Crystals of space group P-3m1 that contain iridium: lattice parameter c, formation energy and volume per atom

The table lists lattice parameter c, formation energy and volume per atom for 6 crystals of space group P-3m1 that contain iridium, calculated with PBE in Quantum ESPRESSO.

```
crystal      c (Å)  formation energy (eV/atom)  volume per atom (Å³)
Mn9AgIr2N3    6.83                      −0.169                12.190
Mn9Ag2IrN3    6.88                      −0.157                12.536
AlCoIr2       8.25                      −0.278                13.636
Ni2IrSi6      9.64                      −0.388                14.183
Al6Co3AgIr2  10.37                      −0.547                13.168
Rb4AuIrC4    10.47                       0.088                27.676
```

Of all entries, Rb4AuIrC4 shows the largest lattice parameter c (10.47 Å) and Mn9AgIr2N3 the smallest (6.83 Å). Where the lattice parameter c is larger, the volume per atom is usually larger too. Al6Co3AgIr2 and AlCoIr2 do not follow this tendency. Al6Co3AgIr2 has the larger lattice parameter c (10.37 Å against 8.25 Å), but its volume per atom is smaller (13.168 Å³ against 13.636 Å³).